The table lists the longitudinal speed of sound, elastic constant C11, maximum zone-centre phonon frequency without LO shift and effective electron mass of 7 crystals that contain germanium, all calculated with PBE in GPAW.

```
crystal          longitudinal speed of sound (km/s)  C11 (GPa)  max. phonon at Γ, no LO shift (cm⁻¹)  electron mass (mₑ)
Si7Ge (P-43m)                                  7.87      147.0                                 491.0                0.29
ZrGeO4 (I-4m2)                                 7.02      291.5                                 691.7                0.63
HfGeO4 (I-4m2)                                 6.11      308.6                                 725.0                0.51
CaMoGeO6 (P312)                                6.06      226.4                                 731.8                0.79
SrMoGeO6 (P312)                                5.61      208.6                                 731.8                0.81
BaMoGeO6 (P312)                                5.26      191.9                                 730.8                0.80
KNaGeF6 (F-43m)                                4.36       61.7                                 601.8                0.68
```

The maximum zone-centre phonon frequency without LO shift hardly separates HfGeO4 (725.0 cm⁻¹) from SrMoGeO6 (731.8 cm⁻¹), but the effective electron mass does, with 0.51 mₑ against 0.81 mₑ. On the whole, the crystals with the higher maximum zone-centre phonon frequency without LO shift also have the larger effective electron mass. Compare HfGeO4 and KNaGeF6. The maximum zone-centre phonon frequency without LO shift of HfGeO4 is higher, 725.0 cm⁻¹ against 601.8 cm⁻¹, but its effective electron mass is smaller: 0.51 mₑ against 0.68 mₑ. Splitting the table, we find a mean maximum zone-centre phonon frequency without LO shift of 731.5 cm⁻¹ among the 3 crystals that contain molybdenum and 627.4 cm⁻¹ among the remaining ones.